### Calculated values of gap between filled and empty levels and maximum atomic spin moment for point defects in crystals that contain oxygen

Calculated gap between filled and empty levels and maximum atomic spin moment of 9 point defects in crystals that contain oxygen are collected in the table. All values were obtained with HSE06@PBE in GPAW 26.7.0. The crystal structures had been relaxed with PBE before these calculations.

| crystal | crystal structure | defect | gap between filled and empty levels (eV) | max. spin moment of an atom (μB) |
|---|---|---|---|---|
| HgSO4 | – | Ga-doped, sheet, cell of 24 atoms | 1.4 | 0.401 |
| YTaO4 | P2/c | Y-on-Ta antisite, cell of 24 atoms | 1.4 | 0.313 |
| AlGaO3 | Cm | 5.56% N | 3.2 | 0.296 |
| AlBO3 | R-3c | Pb-doped, cell of 40 atoms | 1.1 | 0.277 |
| HfO2 | P4_2/mnm | N-doped, cell of 24 atoms | 2.5 | 0.262 |
| LaTaO4 | Cmc2_1 | 12.5% N | 1.7 | 0.259 |
| Y2TaNbO8 | C2 | 12.5% N | 1.7 | 0.246 |
| SnSiO4 | P2 | Sb-doped, cell of 36 atoms | 1.5 | 0.176 |
| SiO2 | P6_322 | Bi-doped, cell of 36 atoms | 1.4 | 0.142 |

The maximum atomic spin moment and the gap between filled and empty levels show no clear relation in this set. The maximum atomic spin moment spans from 0.142 μB for Bi-doped SiO2 to 0.401 μB for Ga-doped HgSO4.